Tin-doped crystals that contain nitrogen, substitution energy, change in volume per atom and distance to the site's neighbours

Listed below are substitution energy, change in volume per atom and distance to the site's neighbours of 11 tin-doped crystals that contain nitrogen. All values were calculated with MACE-MPA-0 using MACE 0.3.16.

| crystal | crystal structure | defect | substitution energy (eV) | change in volume (%) | mean distance to neighbours (Å) |
|---|---|---|---|---|---|
| GaIn3N4 | P3m1 | Sn-doped, cell of 32 atoms | 1.17 | 1.5 | 2.16 |
| InB2N3 | P3m1 | Sn-doped, cell of 48 atoms | 0.14 | 0.2 | 2.12 |
| TiN | rock salt | Sn-doped, cell of 32 atoms | 6.27 | 2.7 | 2.16 |
| YScAl2N4 | P2/m | Sn-doped, cell of 32 atoms | 5.14 | 0.7 | 2.26 |
| Ti2NbN3 | I4/mmm | Sn-doped, cell of 30 atoms | 4.50 | 1.5 | 2.15 |
| Ge3N4 | I-43d | Sn-doped, cell of 28 atoms | 0.71 | 2.5 | 2.06 |
| HfTi2CN2 | I4/mmm | Sn-doped, cell of 30 atoms | 5.52 | 2.2 | 2.25 |
| Y2InN3 | I4/mmm | Sn-doped, cell of 30 atoms | 0.22 | 0.3 | 2.30 |
| Th2SbN2 | I4/mmm | Sn-doped, −2% biaxial strain in the (001) plane, cell of 25 atoms | 0.65 | 0.6 | 3.83 |
| VMoN2 | P-6m2 | Sn-doped, cell of 32 atoms | 4.20 | 1.6 | 2.26 |
| Zr2N | P4_2/mnm | Sn-doped, cell of 24 atoms | 2.64 | 0.6 | 2.59 |

At the ends of the substitution energy range stand Sn-doped InB2N3, with 0.14 eV, and Sn-doped TiN, with 6.27 eV. Crystals with a larger change in volume per atom mostly have a higher substitution energy as well. The tendency fails for Sn-doped Ge3N4 and Sn-doped YScAl2N4: change in volume per atom 2.5 % against 0.7 %, substitution energy 0.71 eV against 5.14 eV. The crystal with the larger change in volume per atom, Sn-doped Ge3N4, has the lower substitution energy. Averaged over the 3 crystals that contain titanium, the substitution energy is 5.43 eV, against 1.86 eV for the rest.

Neutral defects only. Their energies are for atoms exchanged with the pure elements.